## Summary of calculated band gaps in crystals that contain potassium

We calculated the band gaps of 17 crystals that contain potassium with TASK, using GPAW 26.7.0, and collect the results here. All calculations start from structures relaxed with PBEsol. Only the mean atomic mass is not a calculated result. It is obtained from the chemical formula.

```
crystal                   mean atomic mass (u)  band gap (eV)
KLiZnTe2 (I-4m2)                          73.3           3.03
KZnSb (P-6m2)                             75.4           1.52
K2NiO2 (I4/mmm)                           33.8           1.64
KBr (rock salt)                           59.5           7.86
K2S (antifluorite)                        36.8           5.14
K2IBr (P4/mmm)                            71.2           7.40
K2PtCl6 (Fm-3m)                           54.0           2.36
K2LaCuCl6 (Fm-3m)                         49.3           2.66
K2TaNbO6 (P4/mmm)                         44.8           2.42
KZnSb (P6_3/mmc)                          75.4           1.59
K3TeF (Pm-3m)                             52.8           5.18
KLaTiO4 (P4/nmm)                          41.4           3.28
KTaO3 (cubic perovskite)                  53.6           3.16
KI (rock salt)                            83.0           7.16
KZnAs (P6_3/mmc)                          59.8           1.75
KZnP (P6_3/mmc)                           45.2           2.10
KF (rock salt)                            29.0          10.07
```

In this table there is no clear relation between the mean atomic mass and the band gap. Along KZnP 2.10 eV, KZnAs 1.75 eV, KZnSb (P6_3/mmc) 1.59 eV, where one element moves down its group and the rest stays the same, the band gap goes down at every step.